## Formation energy, volume per atom and net spin moment per atom of crystals that contain gadolinium

We calculated the formation energy, volume per atom and net spin moment per atom of 13 crystals that contain gadolinium with PBE+U, using VASP, and list them in the table.

| crystal | structure | formation energy (eV/atom) | volume per atom (Å³) | net moment per atom (μB) |
|---|---|---|---|---|
| Sr6Gd2In4O15 | C2 | −2.784 | 16.65 | 0.5 |
| Gd3Ga2Au6 | Im-3m | −0.542 | 21.94 | 2.1 |
| Gd3GaPd5 | Imma | −0.851 | 20.20 | 2.4 |
| BaNa4GdSi8 | Ima2 | −0.096 | 24.25 | 0.6 |
| Gd2Ga5Cu3 | Ibam | −0.465 | 17.94 | 0.0 |
| Rb3GdO3 | I-43m | −2.022 | 26.83 | 1.0 |
| LaGdCo10 | Pmmm | −0.054 | 14.23 | 0.6 |
| Gd3Ni7BP | P6_3/mmc | −0.486 | 14.28 | 1.8 |
| Sr2GdSbO6 | Fm-3m | −3.005 | 15.15 | 0.7 |
| Gd2Ti2O7 | Fd-3m | −3.724 | 12.29 | 1.3 |
| GdNi8P5 | Pmmn | −0.648 | 12.54 | 0.5 |
| GdPt3Ge | P4/nmm | −0.857 | 18.88 | 1.4 |
| Gd2Re2Br2O7 | C2/m | −2.488 | 14.61 | 1.1 |

At 2.4 μB, the net spin moment per atom of Gd3GaPd5 is the largest in the table. At the other end stands Gd2Ga5Cu3, whose net spin moment per atom of 0.0 μB is the smallest. The volume per atom does not follow the net spin moment per atom in any clear way here.